**Calculated density and volume per atom for crystals of two elements**

Listed below are 7 crystals of two elements. Their density and volume per atom were calculated in VASP with r2SCAN50. The mean atomic mass is not a calculated result. It follows from the formula.

| crystal | structure | density (g/cm³) | volume per atom (Å³) | mean atomic mass (u) |
|---|---|---|---|---|
| PbTe | rock salt | 8.2 | 33.73 | 167.4 |
| CdTe | zinc blende | 5.8 | 34.24 | 120.0 |
| MgSe | zinc blende | 3.3 | 25.60 | 51.6 |
| CuO | zinc blende | 6.1 | 10.80 | 39.8 |
| CuO | CsCl type | 7.7 | 8.54 | 39.8 |
| AlO | CsCl type | 3.7 | 9.74 | 21.5 |
| MgO | WC type | 3.6 | 9.23 | 20.2 |

CdTe has the largest volume per atom (34.24 Å³), and CuO (CsCl type) has the smallest volume per atom (8.54 Å³). Where volume per atom is larger, mean atomic mass is mostly higher as well. Against the trend, AlO has a larger volume per atom than CuO (CsCl type), 9.74 Å³ against 8.54 Å³, while its mean atomic mass of 21.5 u is lower than the 39.8 u of CuO (CsCl type). Crystals that contain oxygen (4 of them) average 9.58 Å³ in volume per atom, against 31.19 Å³ for the others.